Each of the 9 crystals of space group R3m that contain nitrogen in the table was calculated with PBEsol using Quantum ESPRESSO, and the columns give their Poisson's ratio, c-axis thermal expansion coefficient at 300 K and maximum zone-centre phonon frequency without LO shift.

| crystal | Poisson's ratio | c-axis thermal expansion coefficient at 300 K (×10⁻⁶/K) | max. phonon at Γ, no LO shift (cm⁻¹) |
|---|---|---|---|
| GaInN2 | 0.3042 | 3.13 | 648.9 |
| GaAlN2 | 0.2608 | 3.55 | 707.3 |
| InAlN2 | 0.3003 | 2.87 | 716.3 |
| ZnGeN2 | 0.2921 | 5.20 | 770.2 |
| AlBSbN | 0.2840 | 5.36 | 805.7 |
| MgGeN2 | 0.2837 | 4.26 | 821.9 |
| AlN | 0.2526 | 3.00 | 845.4 |
| AlBPN | 0.2233 | 2.57 | 858.9 |
| AlBAsN | 0.2220 | 3.17 | 863.8 |

The Poisson's ratio and the maximum zone-centre phonon frequency without LO shift run roughly against each other: a higher Poisson's ratio usually comes with a lower maximum zone-centre phonon frequency without LO shift. An exception is found in ZnGeN2 and GaAlN2, where the crystal with the higher Poisson's ratio, ZnGeN2 (0.2921 against 0.2608), has the higher maximum zone-centre phonon frequency without LO shift, 770.2 cm⁻¹ against 707.3 cm⁻¹. The highest Poisson's ratio in the table belongs to GaInN2 (0.3042), the lowest to AlBAsN (0.2220).